# Change in volume per atom, distance to the site's neighbours and maximum gap near the Fermi level: results for point defects in crystals that contain magnesium

For 8 point defects in crystals that contain magnesium, we calculated change in volume per atom, distance to the site's neighbours and maximum gap near the Fermi level with PBEsol+D3 in SIESTA 5.4.2. The results are in the table.

| crystal | crystal structure | defect | change in volume (%) | mean distance to neighbours (Å) | max. gap near the Fermi level (eV) |
|---|---|---|---|---|---|
| MgCdSeS | R3m | 14.3% Br | 2.3 | 2.7810 | 1.68 |
| MgCdSe2 | P6_3mc | 6.25% Br | 2.2 | 2.8039 | 1.32 |
| MgBr2 | CdI2 type | 25% In, −0.5% biaxial strain in the (0001) plane | 2.1 | 2.8290 | 1.83 |
| Mg2AsI | P3m1 | 25% Te, −0.75% biaxial strain in the (0001) plane | 0.9 | 2.7729 | 1.35 |
| MgZn4O5 | I-4m2 | 25% Al | 0.5 | 1.8414 | 0.83 |
| Mg3Se2S | P-3m1 | 8.33% Al | -0.2 | 2.6646 | 0.86 |
| MgHgS2 | P3m1 | 25% Ga | -1.2 | 2.3631 | 0.89 |
| Mg2IBr3 | P3m1 | 11.1% S | -1.2 | 2.4659 | 3.21 |

In most cases, the crystal with the larger change in volume per atom also has the larger distance to the site's neighbours. Not all crystals follow this. MgCdSeS with 14.3% Br has a larger change in volume per atom than MgBr2 with 25% In, 2.3 % against 2.1 %. Its distance to the site's neighbours, 2.7810 Å, is still smaller than the 2.8290 Å of MgBr2 with 25% In.